## Density and mean nearest-neighbour distance of crystals that contain hafnium, calculated

Calculated values of density and mean nearest-neighbour distance follow for 8 crystals that contain hafnium. Method: CHGNet 0.3.0. Program: the chgnet package. The mean atomic mass is not a calculated result. It follows from the formula.

| crystal | density (g/cm³) | mean nearest-neighbour distance (Å) | mean atomic mass (u) |
|---|---|---|---|
| Zr2HfCo6Si6 (C2/m) | 7.256 | 2.370 | 58.87 |
| HfO2 (fluorite) | 10.717 | 2.196 | 70.16 |
| HfWO4 (Cmmm) | 9.298 | 2.078 | 71.05 |
| Hf3WO8 (P1) | 9.877 | 2.075 | 70.61 |
| Hf2VWO8 (Cmmm) | 8.182 | 2.020 | 59.98 |
| Hf2TiNbO8 (P2) | 6.430 | 2.008 | 52.15 |
| HfTiV2O8 (C222) | 5.153 | 1.943 | 38.02 |
| ZrHf2SiO8 (P2) | 7.412 | 1.917 | 50.36 |

Crystals with a higher mean atomic mass mostly have a larger mean nearest-neighbour distance as well. Hf3WO8 and Zr2HfCo6Si6 do not fit. With 70.61 u against 58.87 u, Hf3WO8 has the higher mean atomic mass. Its mean nearest-neighbour distance, 2.075 Å, is nonetheless smaller than that of Zr2HfCo6Si6, 2.370 Å. The mean nearest-neighbour distance ranges from 1.917 Å for ZrHf2SiO8 to 2.370 Å for Zr2HfCo6Si6.